Calculated defect formation energy and density of states near the Fermi level for point defects in crystals that contain carbon

Listed here are 9 point defects in crystals that contain carbon together with their defect formation energy and density of states near the Fermi level, which were obtained from PBEsol calculations in Quantum ESPRESSO.

| crystal | crystal structure | defect | defect formation energy (eV) | DOS within 0.4 eV of the Fermi level (states/eV per atom) |
|---|---|---|---|---|
| MoSiC2 | P-4m2 | Si-on-Mo antisite, cell of 32 atoms | −1.658 | 0.60 |
| ZrTi3C3N | R3m | C vacancy (site 1 of 3), cell of 31 atoms | 1.161 | 0.26 |
| HfTa2C3 | P-3m1 | Ta-on-Hf antisite, cell of 24 atoms | 0.847 | 0.30 |
| Zr4CN | Cmmm | N-on-C antisite, cell of 24 atoms | −2.288 | 0.57 |
| TaNbC2 | R-3m | C vacancy (next to 6 Nb), cell of 31 atoms | 0.302 | 0.35 |
| TiNbC | P3m1 | N interstitial, cell of 28 atoms | −4.004 | 0.61 |
| Ti5Si3C | P6_3/mcm | C-on-Si antisite, cell of 36 atoms | 2.223 | 0.55 |
| ZrNbCN | P3m1 | N interstitial, cell of 37 atoms | 2.633 | 0.25 |
| HfMoCN | P3m1 | N vacancy, cell of 35 atoms | 3.821 | 0.42 |

Moving to entries with a higher density of states near the Fermi level, one usually finds that the defect formation energy is lower. Compared with the C vacancy in ZrTi3C3N, the N vacancy in HfMoCN has a higher density of states near the Fermi level (0.42 states/eV per atom vs. 0.26 states/eV per atom) and still a higher defect formation energy (3.821 eV vs. 1.161 eV), contrary to the trend. Of all entries, the N interstitial in ZrNbCN has the lowest density of states near the Fermi level at 0.25 states/eV per atom, whereas the N interstitial in TiNbC reaches 0.61 states/eV per atom, the highest density of states near the Fermi level listed.